This table holds calculated values of the density of states near the Fermi level and work function for 9 single layers. All calculations used r2SCAN+rVV10 and were run in VASP. All structures were first relaxed with r2SCAN+D3(BJ) and then used as they were.

| crystal | DOS within 0.2 eV of the Fermi level (states/eV per atom) | work function (eV) |
|---|---|---|
| VSe2 | 0.82 | 5.17 |
| CoO2 | 0.66 | 8.10 |
| VTe2 | 0.61 | 4.99 |
| TiBrO | 0.52 | 4.83 |
| HfTaTe4 | 0.46 | 4.55 |
| Ti2PTe2 | 0.40 | 5.05 |
| W2N3 | 0.36 | 7.23 |
| HfSnSe4 | 0.15 | 6.16 |
| WTe2 | 0.13 | 4.66 |

The highest density of states near the Fermi level belongs to VSe2, at 0.82 states/eV per atom. The lowest belongs to WTe2, at 0.13 states/eV per atom. In this table, the work function and the density of states near the Fermi level show no clear relation.